### Films with (010) faces that contain phosphorus: work function, density of states near the Fermi level and surface energy

Using GPAW with PBEsol, the work function, density of states near the Fermi level and surface energy were calculated for 12 films with (010) faces that contain phosphorus. The table below shows what came out.

| crystal | crystal structure | film | work function (eV) | DOS within 0.2 eV of the Fermi level (states/eV per atom) | surface energy (J/m²) |
|---|---|---|---|---|---|
| TaNbP2(010) | Pmm2 | 5.0 Å | 4.7 | 0.81 | 3.1 |
| Ta3As2P(010) | Imm2 | 5.1 Å | 4.7 | 0.71 | 2.9 |
| Ta2AsP(010) | Imm2 | 6.8 Å | 4.8 | 0.53 | 2.7 |
| TaWMoP3(010) | Amm2 | 9.7 Å | 4.5 | 0.66 | 2.7 |
| Co2P(010) | Pnma | 3.5 Å | 4.9 | 1.76 | 2.5 |
| RuWP2(010) | Pmn2_1 | 17.4 Å | 4.9 | 0.61 | 2.4 |
| TiWAsP(010) | Imm2 | 9.9 Å | 4.6 | 0.51 | 2.4 |
| Ru2AsP(010) | Pmn2_1 | 5.6 Å | 4.6 | 1.14 | 2.1 |
| WP2(010) | Cmc2_1 | 16.7 Å | 5.0 | 0.32 | 1.7 |
| MoP2(010) | Cmc2_1 | 16.7 Å | 4.9 | 0.24 | 1.6 |
| MoAsP(010) | Cmc2_1 | 22.9 Å | 4.8 | 0.27 | 1.2 |
| NiP(010) | Pbca | 10.3 Å | 5.1 | 0.49 | 1.1 |

There is a tendency in the table: where the surface energy is higher, the density of states near the Fermi level is usually higher as well. It is a tendency, not a strict law, so some crystals may not follow it. One exception is given by Ta2AsP(010) and Ru2AsP(010), with values of surface energy of 2.7 J/m² and 2.1 J/m² and values of density of states near the Fermi level of 0.53 states/eV per atom and 1.14 states/eV per atom. Here the crystal with the higher surface energy, Ta2AsP(010), has the lower density of states near the Fermi level. Of all the crystals in the table, Co2P(010) has the highest density of states near the Fermi level, at 1.76 states/eV per atom, and MoP2(010) has the lowest density of states near the Fermi level, at 0.24 states/eV per atom.